For 13 crystals that contain platinum, the Fermi velocity and density of states near the Fermi level were calculated with r2SCAN, using VASP 6.6.1, and the results are collected in the following table. Prior to these calculations, all structures were relaxed with PBEsol. Of the quantities listed, only the mean atomic mass is independent of the calculations, since it is fixed by the formula.

| crystal | mean Fermi velocity (×10⁵ m/s) | mean atomic mass (u) | DOS within 0.2 eV of the Fermi level (states/eV per atom) |
|---|---|---|---|
| InPtSn (half-Heusler) | 11.04 | 142.9 | 0.30 |
| ZrPt (Cmcm) | 5.10 | 143.2 | 0.37 |
| PdPtSi (I-4m2) | 7.24 | 109.9 | 0.40 |
| PtTe (R-3m) | 8.56 | 161.3 | 0.44 |
| MnNiPt (P3m1) | 5.45 | 102.9 | 0.53 |
| MnNiPdPt (Pmmm) | 4.74 | 103.8 | 0.58 |
| FeNiPt2 (P2/m) | 4.50 | 126.2 | 0.66 |
| InPt2Ir (P4/mmm) | 5.09 | 174.3 | 0.66 |
| PtTe (wurtzite) | 5.96 | 161.3 | 0.74 |
| CoNiPt (I4mm) | 4.12 | 104.2 | 0.81 |
| Zr2CuPt (P4/mmm) | 3.87 | 110.3 | 0.84 |
| Fe2NiPt (R-3m) | 3.67 | 91.4 | 0.87 |
| CePt (Cmcm) | 1.59 | 167.6 | 2.57 |

- As a rule, though with some exceptions, the crystals with a higher Fermi velocity are those with a lower density of states near the Fermi level.
- PtTe (wurtzite) departs from this tendency. Its Fermi velocity is higher than that of MnNiPdPt (5.96 ×10⁵ m/s against 4.74 ×10⁵ m/s), yet its density of states near the Fermi level is higher (0.74 states/eV per atom against 0.58 states/eV per atom).
- The comparison of PtTe (R-3m) with ZrPt likewise departs from the trend. Here PtTe (R-3m) exhibits the higher Fermi velocity (8.56 ×10⁵ m/s versus 5.10 ×10⁵ m/s), yet its density of states near the Fermi level of 0.44 states/eV per atom is higher than the 0.37 states/eV per atom found for ZrPt.
- The density of states near the Fermi level is highest for CePt, at 2.57 states/eV per atom, and lowest for InPtSn, at 0.30 states/eV per atom.